Using WC in GPAW 26.7.0, we computed the band gap, ionisation energy and electron affinity of 7 films that contain cadmium. The table summarizes what came out. Keep in mind that the geometries come from an earlier relaxation with PBE.

| crystal | crystal structure | film | band gap (eV) | ionisation energy (eV) | electron affinity (eV) |
|---|---|---|---|---|---|
| CdSiN2(11-20) | R3m | 9.5 Å | 0.3 | 5.09 | 4.75 |
| SrCd2P2(0001) | P-3m1 | 7.3 Å | 0.6 | 4.28 | 3.65 |
| CdSe(10-10) | wurtzite | 11.4 Å | 1.1 | 5.77 | 4.65 |
| CdTe(10-10) | wurtzite | 8.1 Å | 1.3 | 5.38 | 4.05 |
| Cd2SeS(11-20) | R3m | 6.4 Å | 1.5 | 5.79 | 4.25 |
| Cd2HgSeS2(11-20) | P3m1 | 4.3 Å | 1.7 | 5.82 | 4.14 |
| MgZn2CdTe4(010) | Cm | 4.5 Å | 2.5 | 5.56 | 3.07 |

Of the crystals listed, Cd2HgSeS2(11-20) has the highest ionisation energy (5.82 eV) and SrCd2P2(0001) has the lowest ionisation energy (4.28 eV). Sorting by ionisation energy and by band gap gives broadly similar orders, since crystals with a higher ionisation energy tend to have a larger band gap. Cd2SeS(11-20) and MgZn2CdTe4(010) go against this tendency. The ionisation energy of Cd2SeS(11-20) (5.79 eV) is higher than that of MgZn2CdTe4(010) (5.56 eV), yet its band gap (1.5 eV) is smaller than the band gap of MgZn2CdTe4(010) (2.5 eV). Splitting the table by whether the crystals contain selenium gives a mean ionisation energy of 5.79 eV for those 3 crystals and 5.08 eV for the rest.